# A table of formation energy, Fermi velocity and volume per atom for crystals of space group P-6m2

Below are the formation energy, Fermi velocity and volume per atom of 8 crystals of space group P-6m2. They come from PBE calculations in GPAW 26.7.0. The mean atomic mass is not a calculated result. It follows from the formula.

| crystal | formation energy (eV/atom) | mean Fermi velocity (×10⁵ m/s) | volume per atom (Å³) | mean atomic mass (u) |
|---|---|---|---|---|
| GaIr2Pb | 0.08 | 4.1 | 19.2 | 165 |
| AlTl3 | 0.14 | 8.7 | 28.1 | 160 |
| Cd2BiBr | -0.17 | 5.5 | 30.5 | 128 |
| LaGaGe | -0.73 | 4.3 | 23.7 | 94 |
| CaPbP | -0.33 | 6.2 | 27.4 | 93 |
| TaVB2 | 0.02 | 4.0 | 13.5 | 63 |
| SrAlGe | -0.46 | 6.0 | 25.9 | 62 |
| VMoN2 | -0.61 | 3.6 | 9.4 | 44 |

Crystals with a higher Fermi velocity tend to have a larger volume per atom. An exception is CaPbP. Its Fermi velocity of 6.2 ×10⁵ m/s is higher than the 5.5 ×10⁵ m/s of Cd2BiBr. Its volume per atom of 27.4 Å³ is smaller than the 30.5 Å³ of Cd2BiBr. For volume per atom, Cd2BiBr stands at the top with 30.5 Å³. VMoN2 stands at the bottom with 9.4 Å³.